Listed below are 13 crystals that contain lithium with their formation energy, Young's modulus, bulk modulus and effective electron mass. These are calculated values, obtained with PBE in GPAW.

\begin{tabular}{lrrrrr}
\hline
crystal & structure & formation energy (eV/atom) & Young's modulus (GPa) & bulk modulus (GPa) & electron mass (mₑ) \\
\hline
Li4Zn3CdAs4 & P-43m & -0.50 & 89.68 & 52.8 & 0.03 \\
Na3Li3As2 & P3m1 & -0.50 & 21.90 & 26.9 & 0.10 \\
NaLi4Ag3S4 & P-43m & -0.79 & 46.04 & 47.1 & 0.20 \\
NaLiSe & half-Heusler & -1.11 & 32.05 & 28.4 & 0.26 \\
LiAlS2 & R3m & -1.15 & 49.23 & 39.4 & 0.27 \\
Li3As & P6\_3/mmc & -0.72 & 69.83 & 35.6 & 0.29 \\
Na2LiCu3Cl6 & P31m & -1.10 & 16.35 & 30.6 & 0.35 \\
NaLi2Cu3Cl6 & P31m & -1.13 & 21.76 & 33.5 & 0.35 \\
Li2PdH4 & I4/mmm & -0.30 & 31.01 & 31.6 & 0.35 \\
LiPSe2 & Cc & -0.52 & 33.67 & 20.1 & 0.39 \\
Li4SeS & R-3m & -1.30 & 69.35 & 38.0 & 0.39 \\
Li2AlBS4 & I-4 & -1.03 & 72.61 & 56.7 & 0.46 \\
Na2Li4CdCl8 & I4/mmm & -1.68 & 31.47 & 24.3 & 0.51 \\
\hline
\end{tabular}

The bulk modulus and the Young's modulus tend to rise together: crystals with a higher bulk modulus mostly show a higher Young's modulus. This does not hold for NaLi2Cu3Cl6 and LiPSe2. The bulk modulus of NaLi2Cu3Cl6 is higher, at 33.5 GPa against 20.1 GPa, but its Young's modulus is lower, at 21.76 GPa against 33.67 GPa.